## Computed density, minimum optical phonon frequency, Young's modulus and bulk modulus for crystals of space group Amm2

The table we put together listed the density, minimum optical phonon frequency, Young's modulus and bulk modulus of 9 crystals of space group Amm2, all calculated with PET-OMAD-S in UPET 0.3.1.

```
crystal      density (g/cm³)  min. optical phonon at Γ (cm⁻¹)  Young's modulus (GPa)  bulk modulus (GPa)
ZrHf3N2                11.89                            30.63                 216.66                 182
Ta2Ru3MoSi3            11.01                            92.73                 291.56                 246
Sr2Mg5Pt5               8.84                            33.11                  88.35                  77
Nb2Ru3MoSi3             8.69                            98.91                 281.28                 237
V2Ru3MoSi3              8.03                            77.70                 268.71                 233
Nb3B2C                  7.26                            91.57                 312.28                 225
YNbSi4                  4.85                           150.11                 197.08                 118
TiVSi4                  4.38                           178.60                 225.47                 145
Si15C                   2.43                           102.56                 138.56                  93
```

- When we lined up density against minimum optical phonon frequency, the crystals with a higher density mostly had a lower minimum optical phonon frequency, though not in every case.
- An exception we marked was Ta2Ru3MoSi3. Its density of 11.01 g/cm³ was higher than the 8.03 g/cm³ of V2Ru3MoSi3, but its minimum optical phonon frequency of 92.73 cm⁻¹ came out higher than the 77.70 cm⁻¹ of V2Ru3MoSi3.
- Another case like that was Nb2Ru3MoSi3 versus Nb3B2C. The density of Nb2Ru3MoSi3 came out at 8.69 g/cm³ and that of Nb3B2C at 7.26 g/cm³, so Nb2Ru3MoSi3 was ahead there, but the minimum optical phonon frequency of Nb2Ru3MoSi3 was higher at 98.91 cm⁻¹, compared with 91.57 cm⁻¹ for Nb3B2C.
- The 6 crystals that contain silicon had a mean minimum optical phonon frequency of 116.77 cm⁻¹, compared with 51.77 cm⁻¹ for the others.
- Sr2Mg5Pt5 had a density of 8.84 g/cm³ and Nb2Ru3MoSi3 one of 8.69 g/cm³, nearly equal, yet the minimum optical phonon frequency of Sr2Mg5Pt5 was 33.11 cm⁻¹ and that of Nb2Ru3MoSi3 was 98.91 cm⁻¹.
- Down the group, V2Ru3MoSi3 77.70 cm⁻¹, Nb2Ru3MoSi3 98.91 cm⁻¹, Ta2Ru3MoSi3 92.73 cm⁻¹, the minimum optical phonon frequency went up at some steps and down at others.